### Calculated mean nearest-neighbour distance, density and band gap of crystals that contain sodium

Here are the mean nearest-neighbour distance, density and band gap I calculated for 11 crystals that contain sodium, using PBE as implemented in Quantum ESPRESSO.

| crystal | mean nearest-neighbour distance (Å) | density (g/cm³) | band gap (eV) |
|---|---|---|---|
| NaBiH6 (R-3) | 1.961 | 3.55 | 0.000 |
| Na4SiO4 (P-1) | 1.966 | 2.55 | 3.204 |
| Na4WMoO8 (F-43m) | 1.975 | 4.21 | 4.454 |
| Na2TiF6 (P-3m1) | 2.003 | 2.88 | 4.840 |
| NaNbO3 (R3m) | 2.026 | 4.26 | 2.449 |
| Na2LiSbO4 (P-6m2) | 2.091 | 3.65 | 0.000 |
| KNaSb2O6 (R3) | 2.115 | 4.38 | 2.569 |
| NaAgO (I4/mmm) | 2.174 | 4.57 | 1.261 |
| Na2PtSi2 (P-3m1) | 2.552 | 3.34 | 0.000 |
| NaLiNbSe2 (P3m1) | 2.688 | 4.19 | 0.000 |
| K3NaTe2 (P-4m2) | 3.451 | 2.55 | 2.052 |

The mean nearest-neighbour distance and the density do not seem to be connected in any obvious way here. A similar mean nearest-neighbour distance does not guarantee a similar density: Na4SiO4 and Na4WMoO8 have mean nearest-neighbour distances of 1.966 Å and 1.975 Å but densities of 2.55 g/cm³ and 4.21 g/cm³.